The table below lists the electron affinity and ionisation energy of 15 films with (110) faces, all calculated with LDA in GPAW.

```
crystal         crystal structure                     film  electron affinity (eV)  ionisation energy (eV)
In2Si2O7(110)                C2/m                   10.3 Å                     5.2                   7.603
Cd2Pb5Se7(110)                  –  15 Å, Cd at the surface                     5.0                   5.033
GaP(110)              zinc blende                    9.6 Å                     4.7                   5.506
TiPtGe(110)          half-Heusler                   10.4 Å                     4.4                   4.538
SiO2(110)                     I-4                   12.3 Å                     4.3                   8.051
Ga2SbP(110)                     –   8 Å, Sb at the surface                     4.2                   4.328
InSb(110)             zinc blende                    9.1 Å                     4.1                   4.749
In5Bi2Sb3(110)                  –  11 Å, Bi at the surface                     4.0                   4.382
Ge(110)                      Ia-3          4.9 Å, H-capped                     3.6                   4.965
K2Se3(110)                 Cmc2_1                   12.0 Å                     3.5                   4.415
SiGe(110)             zinc blende          5.9 Å, H-capped                     3.4                   4.806
Si2N2O(110)                     –   14 Å, N at the surface                     3.2                   6.961
SiC(110)              zinc blende          6.1 Å, H-capped                     3.0                   5.324
BaS(110)                rock salt                    8.9 Å                     2.1                   4.083
CaF2(110)                fluorite                   20.7 Å                     1.1                   7.009
```

SiO2(110) shows the highest ionisation energy in this set, 8.051 eV, and BaS(110) the lowest, 4.083 eV. No clear trend links the ionisation energy to the electron affinity in the data shown here. The 3 crystals that contain oxygen have a mean ionisation energy of 7.538 eV, while the others average 4.928 eV. A similar ionisation energy does not guarantee a similar electron affinity, as Si2N2O(110) and CaF2(110) show. Their ionisation energy values are 6.961 eV and 7.009 eV, but their electron affinity values are 3.2 eV and 1.1 eV.